### Data for crystals that contain lanthanum: band gap, density and volume per atom

Listed below are the band gap, density and volume per atom of 10 crystals that contain lanthanum. All values were obtained from calculations with PBE in CP2K 2026.2.

| crystal | band gap (eV) | density (g/cm³) | volume per atom (Å³) |
|---|---|---|---|
| La2Al8Ru (P4/mmm) | 0.00 | 4.35 | 20.629 |
| LaHS (P4/nmm) | 0.00 | 5.22 | 18.247 |
| LaYCO (R3m) | 0.24 | 6.10 | 17.404 |
| Cs2LaTa2O8 (P4/mmm) | 0.00 | 6.35 | 17.998 |
| La2ScTaO7 (Cmmm) | 2.72 | 6.37 | 14.591 |
| La3InN (Pm-3m) | 0.00 | 6.54 | 27.691 |
| La2ZnO4 (Cmce) | 2.13 | 6.63 | 14.572 |
| La3LuO6 (Cm) | 3.87 | 7.10 | 16.087 |
| LaInPtSi2 (Pmm2) | 0.00 | 8.08 | 20.759 |
| LaTaPb2O6 (C2/m) | 1.91 | 8.67 | 15.902 |

For La3LuO6 and LaTaPb2O6, the volume per atom is almost equal (16.087 Å³ and 15.902 Å³), while the band gap is clearly not (3.87 eV and 1.91 eV). As a rule, the crystals with the larger volume per atom are those with the smaller band gap. This does not hold for La3LuO6 and La2ZnO4. The volume per atom of La3LuO6 is larger (16.087 Å³ against 14.572 Å³), but its band gap is larger (3.87 eV against 2.13 eV).